# Computed substitution energy and density of states near the Fermi level across tungsten-doped crystals

The table lists the substitution energy and density of states near the Fermi level of 8 tungsten-doped crystals, calculated with PBEsol in the unnamed code.

| crystal | crystal structure | defect | substitution energy (eV) | DOS within 0.4 eV of the Fermi level (states/eV per atom) |
|---|---|---|---|---|
| TiTaNb2C4 | P2/m | W-doped, cell of 32 atoms | 1.5 | 0.340 |
| Ti2AlN | P6_3/mmc | W-doped, cell of 32 atoms | 1.9 | 0.428 |
| TiC | rock salt | W-doped, cell of 32 atoms | 0.9 | 0.199 |
| VIr | P4/mmm | W-doped, cell of 32 atoms | 0.5 | 1.022 |
| Nb | I4/mmm | W-doped, +1.5% biaxial strain in the (001) plane, cell of 32 atoms | -0.1 | 1.298 |
| Zr2Ta5C7 | C2/m | W-doped, cell of 28 atoms | 1.7 | 0.301 |
| AgMo | P2_1/m | W-doped, cell of 32 atoms | 0.2 | 0.556 |
| MoN | WC type | W-doped, cell of 36 atoms | 0.3 | 0.543 |

Of all entries, W-doped Ti2AlN reaches the highest substitution energy (1.9 eV) and W-doped Nb the lowest (-0.1 eV). In most pairs, the crystal with the higher substitution energy has the lower density of states near the Fermi level. The tendency fails for W-doped Ti2AlN and W-doped TiC. Although W-doped Ti2AlN has the higher substitution energy, 1.9 eV against 0.9 eV, its density of states near the Fermi level of 0.428 states/eV per atom is higher than the 0.199 states/eV per atom of W-doped TiC. Split by whether they contain titanium, the crystals differ in mean substitution energy: 1.4 eV for those 3, 0.5 eV for the others.

The energies describe neutral defects, with atoms exchanged with the pure elements.